# A table of Poisson's ratio, volume per atom, elastic constant C13 and longitudinal speed of sound for crystals that contain phosphorus

The table below lists the Poisson's ratio, volume per atom, elastic constant C13 and longitudinal speed of sound of 8 crystals that contain phosphorus, all calculated with PET-OMat-S in UPET.

| crystal | Poisson's ratio | volume per atom (Å³) | C13 (GPa) | longitudinal speed of sound (km/s) |
|---|---|---|---|---|
| ScAuP (P-62m) | 0.40 | 17.419 | 86 | 3.960 |
| AlIn4P2N3 (R3m) | 0.34 | 18.550 | 59 | 4.961 |
| ZnSiAsP (R3m) | 0.33 | 21.007 | 35 | 5.092 |
| Cr2Cu2AsP (P4mm) | 0.28 | 13.148 | 66 | 5.116 |
| Al2Ga3InP6 (P-4m2) | 0.25 | 21.739 | 54 | 6.121 |
| Ta2V2Si4As3P (I4mm) | 0.22 | 15.130 | 87 | 6.334 |
| Al6AsP5 (P3m1) | 0.26 | 21.299 | 37 | 7.390 |
| AlB2PN2 (P3m1) | 0.35 | 9.608 | 64 | 9.547 |

Of all the crystals in the table, Al2Ga3InP6 has the largest volume per atom, at 21.739 Å³, and AlB2PN2 the smallest volume per atom, at 9.608 Å³. Crystals with a higher elastic constant C13 tend to have a smaller volume per atom, although the trend is not strict. Look at ScAuP and AlB2PN2 to see that the rule is not strict: ScAuP has a higher elastic constant C13 (86 GPa against 64 GPa), but a larger volume per atom (17.419 Å³ against 9.608 Å³). We see a further exception when Al2Ga3InP6 is compared with ZnSiAsP. Here Al2Ga3InP6 has the higher elastic constant C13, 54 GPa against 35 GPa for ZnSiAsP. Its volume per atom, however, is larger: 21.739 Å³ for Al2Ga3InP6 and 21.007 Å³ for ZnSiAsP.